The table lists the substitution energy, change in volume per atom, distance to the site's neighbours and density of states near the Fermi level of 9 gallium-doped crystals, calculated with PBEsol in GPAW.

```
crystal,crystal structure,defect,substitution energy (eV),change in volume (%),mean distance to neighbours (Å),DOS within 0.4 eV of the Fermi level (states/eV per atom)
Ti10Si3Ge3,P-62m,"Ga-doped, cell of 32 atoms",0.9,0.5,2.744,0.7
HfTi3Si8,C222,"Ga-doped, cell of 24 atoms",0.6,1.1,2.711,0.4
Al3Pt2,P-3m1,"Ga-doped, cell of 45 atoms",0.6,0.1,2.589,0.2
TaWSi2Ge2,Amm2,"Ga-doped, cell of 36 atoms",0.2,0.1,2.703,0.3
YSi2,P6/mmm,"Ga-doped, cell of 24 atoms",-0.2,0.5,2.413,0.5
CaAl2,cubic Laves,"Ga-doped, cell of 24 atoms",-0.2,-0.3,2.822,0.5
Ti2Zn3Ge3,C2/m,"Ga-doped, cell of 24 atoms",-0.3,0.3,2.800,0.4
Si2GeC,Pmn2_1,"Ga-doped, cell of 32 atoms",-0.5,-2.1,2.053,0.2
NaLi6Sc,R-3m,"Ga-doped, cell of 32 atoms",-1.6,-1.6,2.844,0.7
```

The largest distance to the site's neighbours belongs to Ga-doped NaLi6Sc, at 2.844 Å. The smallest distance to the site's neighbours belongs to Ga-doped Si2GeC, at 2.053 Å. The density of states near the Fermi level mostly follows the distance to the site's neighbours: crystals with a larger distance to the site's neighbours generally show a higher density of states near the Fermi level.

The trend does not hold for Ga-doped HfTi3Si8 and Ga-doped YSi2. Although Ga-doped HfTi3Si8 has the larger distance to the site's neighbours, 2.711 Å compared with 2.413 Å, its density of states near the Fermi level of 0.4 states/eV per atom is lower than that of Ga-doped YSi2, 0.5 states/eV per atom. The comparison of Ga-doped CaAl2 with Ga-doped Ti10Si3Ge3 shows the same kind of departure. Although Ga-doped CaAl2 has a larger distance to the site's neighbours than Ga-doped Ti10Si3Ge3 (2.822 Å versus 2.744 Å), its density of states near the Fermi level is lower, 0.5 states/eV per atom as opposed to 0.7 states/eV per atom. All defects are taken as neutral. Their energies refer to atoms exchanged with the pure elements.